**Crystals of space group P4/mmm compared by mean nearest-neighbour distance, formation energy and density**

The mean nearest-neighbour distance, formation energy and density of 16 crystals of space group P4/mmm were calculated with LDA in VASP 6.6.1 and are gathered in the table that follows. The mean atomic mass in the table is not a calculated result but follows directly from the chemical formula. Volumes from LDA tend to be a little smaller than measured ones, which makes the densities slightly too high.

| crystal | mean nearest-neighbour distance (Å) | formation energy (eV/atom) | mean atomic mass (u) | density (g/cm³) |
|---|---|---|---|---|
| Sr2MgTeO6 | 2.051 | −2.500 | 42.31 | 5.6 |
| La2AlGaO6 | 2.033 | −3.422 | 47.05 | 7.2 |
| K2TaSbO6 | 2.137 | −2.505 | 47.69 | 6.4 |
| La2AlRuO6 | 2.029 | −3.096 | 50.19 | 7.5 |
| Ti3Co2Cu | 2.528 | −0.327 | 54.17 | 7.1 |
| Ba2TiTaO6 | 2.154 | −3.453 | 59.95 | 7.7 |
| LaYN2 | 2.517 | −1.746 | 63.96 | 6.6 |
| BaSrHf2O6 | 2.206 | −3.783 | 67.79 | 8.2 |
| InAg6Sn | 2.883 | −0.036 | 110.09 | 10.5 |
| CsPbIBr2 | 3.173 | −1.417 | 125.36 | 5.0 |
| SiGePb6O2 | 2.639 | −0.256 | 137.59 | 9.8 |
| Pt4SiGe | 2.462 | −0.574 | 146.84 | 15.5 |
| In2CuAgPt4 | 2.746 | −0.353 | 147.67 | 15.9 |
| NiIr3 | 2.592 | 0.023 | 158.84 | 20.2 |
| Pt5SiSn | 2.540 | −0.560 | 160.31 | 17.1 |
| Pt5SiSb | 2.533 | −0.427 | 160.75 | 17.0 |

Sorting the table by mean nearest-neighbour distance shows the formation energy changing in the same direction in most cases, if not in all. Among the crystals that break the pattern are CsPbIBr2 and Ti3Co2Cu, where a larger mean nearest-neighbour distance for CsPbIBr2 (3.173 Å against 2.528 Å) goes with a lower formation energy (−1.417 eV/atom against −0.327 eV/atom). No crystal here exceeds NiIr3 in formation energy, and none falls below BaSrHf2O6, whose value of −3.783 eV/atom compares with 0.023 eV/atom for NiIr3. Averaged over the 7 crystals that contain oxygen, the formation energy is −2.716 eV/atom, against −0.602 eV/atom for the rest.